This page collects the formation energy, volume per atom and Fermi velocity of 8 crystals that contain silver, as calculated with AM05 in Quantum ESPRESSO. The column for mean atomic mass is derived from the formula alone and is not a calculated result.

```
crystal   structure  mean atomic mass (u)  formation energy (eV/atom)  volume per atom (Å³)  mean Fermi velocity (×10⁵ m/s)
TiAl2Ag       P-6m2                    52                       −0.24                  16.0                             3.8
Al2NiAg       P-6m2                    55                       −0.27                  14.1                             7.1
Al2CuAg       P-3m1                    56                        0.04                  16.5                            10.0
Al2CuAg       P-6m2                    56                       −0.09                  14.7                             8.8
InAgO        P4/mmm                    80                       −0.19                  17.1                             7.1
ZnAg3    Cu3Au type                    97                       −0.04                  15.9                            12.3
Ag2HgSn       F-43m                   134                        0.10                  20.0                             9.9
AgAu2Sn       P-6m2                   155                        0.02                  21.2                             7.7
```

The formation energy and the Fermi velocity go roughly together in this table, in that a higher formation energy usually comes with a higher Fermi velocity. One exception is Ag2HgSn against ZnAg3: Ag2HgSn has the higher formation energy (0.10 eV/atom against −0.04 eV/atom), yet its Fermi velocity is lower, at 9.9 ×10⁵ m/s compared with 12.3 ×10⁵ m/s. In this set, TiAl2Ag has the lowest Fermi velocity, at 3.8 ×10⁵ m/s, and ZnAg3 the highest Fermi velocity, at 12.3 ×10⁵ m/s.